Calculations with PBE+U, run in VASP, provide the volume per atom and maximum atomic spin moment of the 9 crystals of space group P-1 that contain fluorine below.

| crystal | volume per atom (Å³) | max. spin moment of an atom (μB) |
|---|---|---|
| VPb2O2F5 | 15.3 | 0.00 |
| Hf2TlNiF11 | 15.0 | 1.86 |
| Sr2VCo2F12 | 13.6 | 2.78 |
| Ba2CrCo2F12 | 14.1 | 3.04 |
| CsRb2MnF6 | 20.9 | 3.83 |
| NaLiFeF5 | 12.9 | 4.43 |
| Mn2AgAuF6 | 14.6 | 4.67 |
| Ba2Mn7F18 | 14.6 | 4.67 |
| KZr2MnF11 | 16.0 | 4.70 |

The maximum atomic spin moment ranges from 0.00 μB for VPb2O2F5 to 4.70 μB for KZr2MnF11. In these crystals, the maximum atomic spin moment does not follow the volume per atom in any clear way. The 4 crystals that contain manganese have a mean maximum atomic spin moment of 4.47 μB, the others a mean of 2.42 μB.